The following table contains calculated minimum direct gap, surface energy and electron affinity for 11 films with (110) faces. All calculations used r2SCAN and were run in GPAW 26.7.0.

\begin{tabular}{lrrrrr}
\hline
crystal & crystal structure & film & minimum direct gap (eV) & surface energy (J/m²) & electron affinity (eV) \\
\hline
BaWO4(110) & I4\_1/amd & 5.7 Å & 5.115 & 0.435 & 2.20 \\
SiO2(110) & rutile & 11.9 Å & 4.928 & 1.340 & 3.39 \\
LiI(110) & rock salt & 10.6 Å & 4.234 & 0.226 & 1.79 \\
ZrO2(110) & I4\_1/amd & 7.1 Å & 3.752 & 1.772 & 2.36 \\
TaAlO4(110) & I4\_1md & 9.2 Å & 3.560 & 1.314 & 4.72 \\
GeO2(110) & I-42d & 7.2 Å & 2.975 & 1.632 & 5.48 \\
Cd3TeSe2(110) & Cmc2\_1 & 4.3 Å & 2.548 & 0.258 & 3.49 \\
GaAs(110) & zinc blende & 12.1 Å & 1.442 & 0.719 & 3.98 \\
HfSnS4(110) & Imma & 10.3 Å & 1.431 & 0.434 & 5.03 \\
AlP(110) & zinc blende & 5.8 Å & 0.835 & 1.099 & 5.05 \\
HgTe(110) & zinc blende & 13.8 Å & 0.654 & 0.157 & 4.45 \\
\hline
\end{tabular}

BaWO4(110) shows the largest minimum direct gap of all entries, 5.115 eV. At the other end of the range lies HgTe(110), with 0.654 eV. In most cases, a crystal whose minimum direct gap is larger has an electron affinity that is smaller. GeO2(110) and HgTe(110) provide a counterexample. The minimum direct gap of GeO2(110) is larger (2.975 eV against 0.654 eV), but the electron affinity of GeO2(110) is larger (5.48 eV against 4.45 eV). A comparison of TaAlO4(110) with Cd3TeSe2(110) gives a further counter-example. Despite its larger minimum direct gap (3.560 eV, against 2.548 eV for Cd3TeSe2(110)), TaAlO4(110) shows an electron affinity of 4.72 eV, which is larger than the value of 3.49 eV obtained for Cd3TeSe2(110). The mean minimum direct gap is 4.066 eV for the 5 crystals that contain oxygen and 1.857 eV for those that do not.